Values of density of states near the Fermi level and Fermi velocity were calculated for 10 crystals that contain nickel using PBE in Elk 10.4.9 and are tabulated here. All structures had previously been relaxed with PBEsol. Mean atomic masses are taken from the chemical formulas, not from the calculations.

```
crystal	mean atomic mass (u)	DOS within 0.2 eV of the Fermi level (states/eV per atom)	mean Fermi velocity (×10⁵ m/s)
Al2Ni (P-3m1)	38	0.381	6.3
InNiAg2 (P3m1)	97	0.524	5.5
NiCuTeSe (R3m)	82	0.601	5.5
Ni2HgGe (Heusler)	98	0.549	5.3
NiTe (NiAs type)	93	0.554	5.2
NiRu (P4/mmm)	80	1.309	3.9
NiSe (wurtzite)	69	0.999	3.6
VNi2 (Immm)	56	0.854	3.5
Ni3Sb (Cu3Au type)	74	0.878	2.6
TaNi3 (Fm-3m)	89	1.109	2.6
```

Ranked by density of states near the Fermi level, the crystals largely fall in the reverse order in Fermi velocity, but the match is not exact. Compare NiRu and Ni3Sb: the density of states near the Fermi level is 1.309 states/eV per atom for NiRu and 0.878 states/eV per atom for Ni3Sb, so NiRu has the higher density of states near the Fermi level. Its Fermi velocity is nevertheless higher, at 3.9 ×10⁵ m/s against 2.6 ×10⁵ m/s.